**Calculated mean nearest-neighbour distance and density for crystals of space group R3m**

This table holds calculated values of the mean nearest-neighbour distance and density for 8 crystals of space group R3m. The calculations were done in MACE 0.3.16 at the MACE-MPA-0 level. The mean atomic mass is simply worked out from the formula, so it is not a result of the calculations.

```
crystal     mean nearest-neighbour distance (Å)  mean atomic mass (u)  density (g/cm³)
In4As2PN                                  2.459                 81.76            5.404
NbWCN                                     2.171                 75.69           11.654
GaIn4As2N3                                2.264                 72.09            6.002
GaInCuO4                                  2.005                 44.58            6.147
ScGa3B3                                   1.923                 40.94            4.197
Al4Ga3P7                                  2.379                 38.14            3.043
GaB6P7                                    1.982                 25.10            3.320
Si3C                                      2.024                 24.07            2.723
```

There is a general tendency for the density to be higher in crystals whose mean atomic mass is higher. An exception appears with In4As2PN and GaInCuO4. The density of In4As2PN is lower (5.404 g/cm³, against 6.147 g/cm³ for GaInCuO4), even though In4As2PN has the higher mean atomic mass (81.76 u, against 44.58 u). The atoms of In4As2PN are heavier than those of GaInCuO4, yet In4As2PN is the less dense crystal. This is because its volume per atom, 25.122 Å³, exceeds that of GaInCuO4, 12.043 Å³, by enough to outweigh the heavier atoms. The density ranges from 2.723 g/cm³ for Si3C up to 11.654 g/cm³ for NbWCN. Whether every one of these crystals can be made is not something these calculations can answer. Some exist only as calculated structures.